Table of transverse speed of sound, formation energy and shear modulus for crystals of space group Cmmm

The table holds the transverse speed of sound, formation energy and shear modulus of 13 crystals of space group Cmmm. All values are my own calculations with MACE-MPA-0, run in MACE.

| crystal | transverse speed of sound (km/s) | formation energy (eV/atom) | shear modulus (GPa) |
|---|---|---|---|
| Al3Cu | 2.680 | -0.036 | 29 |
| Hf3TiC4 | 4.257 | -0.956 | 197 |
| Hf2SiGeO8 | 3.901 | -2.888 | 116 |
| GeSn3O8 | 3.792 | -1.790 | 94 |
| Hf3TiSi4 | 2.464 | -0.524 | 48 |
| LaNi2Pd3 | 2.286 | -0.474 | 48 |
| TiNb | 1.499 | 0.037 | 15 |
| TiNbS4 | 3.192 | -1.029 | 38 |
| Lu2CoRu5B4 | 2.946 | -0.492 | 90 |
| Fe4PdRu | 2.345 | 0.119 | 50 |
| ZrHf2NbO8 | 3.415 | -3.358 | 84 |
| ZrGe3O8 | 4.268 | -2.129 | 104 |
| Fe5Pt2Os | 2.446 | -0.010 | 81 |

On the whole, the transverse speed of sound is lower where the formation energy is higher. Hf3TiC4 does not fit this: its formation energy is higher than that of ZrHf2NbO8 (-0.956 eV/atom against -3.358 eV/atom), yet its transverse speed of sound is higher (4.257 km/s against 3.415 km/s).